For 6 point defects in crystals that contain gallium, we calculated the distance to the site's neighbours and change in volume per atom with PBEsol, using Quantum ESPRESSO. The results are given below.

| crystal | crystal structure | defect | mean distance to neighbours (Å) | change in volume (%) |
|---|---|---|---|---|
| AlGaO3 | R32 | 25% Co | 1.928 | −1.88 |
| Al3Ga5N8 | P3m1 | 16.7% Mn | 1.952 | 0.45 |
| GaAlP2 | Cm | 25% Ni | 2.190 | −3.14 |
| GaIn2N3 | P3m1 | Hg-doped, cell of 24 atoms | 2.239 | 0.46 |
| SrLaGaO4 | I4mm | Pb-doped, cell of 35 atoms | 2.263 | 6.32 |
| GaInSb2 | P-4m2 | 25% Sn | 2.852 | 3.99 |

The change in volume per atom is largest for Pb-doped SrLaGaO4 (6.32 %) and smallest for GaAlP2 with 25% Ni (−3.14 %). The distance to the site's neighbours mostly increases together with the change in volume per atom. Compared with GaAlP2 with 25% Ni, AlGaO3 with 25% Co has a larger change in volume per atom (−1.88 % against −3.14 %) but a smaller distance to the site's neighbours (1.928 Å against 2.190 Å), contrary to the trend. The mean change in volume per atom is −1.52 % among the 3 crystals that contain aluminium and 3.59 % among the rest.